The table below lists the elastic constant C33 and transverse speed of sound of 9 crystals of three elements, all calculated at the SevenNet-l3i5+D3(BJ) level with SevenNet.

```
crystal            C33 (GPa)  transverse speed of sound (km/s)
Al5GaN6 (R3)             361                               5.5
Ga2InSb3 (P6_3mc)         69                               1.6
NaNbO3 (R3c)             173                               3.0
Al3InO6 (R3)             340                               4.7
InAlSb2 (I-42d)           62                               1.7
AlAgS2 (I-42d)            79                               1.9
MgHgSe2 (P6_3mc)          73                               1.5
Y3AlO6 (R3)              163                               3.6
Ga3SbO6 (R3)             222                               3.1
```

The transverse speed of sound and the elastic constant C33 broadly rise together: where the one is higher, the other is usually higher as well. The tendency does not hold for InAlSb2 and MgHgSe2. Although the transverse speed of sound of InAlSb2 is higher (1.7 km/s as against 1.5 km/s), its elastic constant C33 of 62 GPa is lower than the 73 GPa of MgHgSe2. No crystal in the table exceeds Al5GaN6 in transverse speed of sound (5.5 km/s), and none falls below MgHgSe2 (1.5 km/s).